**Films with (0001) faces, with calculated electron affinity and band gap**

Here you will find 7 films with (0001) faces, each with its electron affinity and band gap. None of these values are measured. They come from PW91 calculations run in GPAW. Before these calculations, all structures had been relaxed with PBEsol.

| crystal | crystal structure | film | electron affinity (eV) | band gap (eV) |
|---|---|---|---|---|
| Ge3N4(0001) | P6_3/m | 7.7 Å | 5.13 | 0.854 |
| Si3N4(0001) | P6_3/m | 4.4 Å | 4.58 | 1.306 |
| In2O3(0001) | R-3c | 9.7 Å | 5.11 | 1.474 |
| GaInO3(0001) | R-3 | 18.8 Å | 4.54 | 1.767 |
| SiO2(0001) | P3_221 | 5.5 Å | 4.72 | 3.576 |
| LiNbO3(0001) | R-3 | 18.9 Å | 3.03 | 3.822 |
| AlGaO3(0001) | R-3 | 17.7 Å | 2.81 | 3.841 |

The largest band gap here is that of AlGaO3(0001), 3.841 eV, and the smallest is that of Ge3N4(0001), 0.854 eV. The band gap and the electron affinity mostly move in opposite directions: a larger band gap usually comes with a smaller electron affinity. In2O3(0001) and Si3N4(0001) are an example where the tendency fails: the band gap of In2O3(0001) is larger (1.474 eV against 1.306 eV), and still its electron affinity, 5.11 eV, is larger than the 4.58 eV found for Si3N4(0001).